Bulk modulus, density, longitudinal speed of sound and Poisson's ratio for a set of crystals of three elements

MACE 0.3.16 calculations with MACE-MPA-0 gave the bulk modulus, density, longitudinal speed of sound and Poisson's ratio of the 17 crystals of three elements in the table.

```
crystal,structure,bulk modulus (GPa),density (g/cm³),longitudinal speed of sound (km/s),Poisson's ratio
Sc2CN,P4/mmm,163.59,3.9,8.76,0.242
Co8Si7Ge,R3,245.05,7.0,7.66,0.281
MgGa2O4,spinel,159.42,5.0,7.15,0.302
MgNi3C,Pm-3m,167.04,6.4,6.38,0.319
Mn3GaC,Pm-3m,160.42,7.1,6.31,0.261
Ni3Si2Ge,Pmmn,163.23,7.0,5.94,0.331
Ca3PbO4,C2/m,98.42,5.3,5.74,0.254
TaNbAs4,P2/c,146.04,8.7,5.39,0.265
HfNi2Si,Pmma,174.31,9.9,5.22,0.320
Mg5ZnSe6,C2/m,62.89,4.4,5.08,0.245
CoNi3Ag4,R3m,123.25,9.5,4.40,0.336
RbOs2S6,Fd-3m,62.18,5.2,4.31,0.321
ScPdSn,half-Heusler,77.24,6.7,4.13,0.340
ZnCoTe2,P4/mmm,59.90,7.5,3.62,0.295
CdPb2Se3,P-3m1,48.12,7.6,3.08,0.333
AgInTe2,P-4m2,35.36,5.7,2.95,0.366
CuBiTe2,Pnma,37.62,7.2,2.77,0.346
```

A higher Poisson's ratio generally goes with a lower longitudinal speed of sound here, though not in every case. The tendency fails for MgGa2O4 compared with Mg5ZnSe6. Its Poisson's ratio is higher (0.302 against 0.245), but its longitudinal speed of sound is higher (7.15 km/s against 5.08 km/s). No crystal in the table exceeds AgInTe2 in Poisson's ratio (0.366), and none falls below Sc2CN (0.242).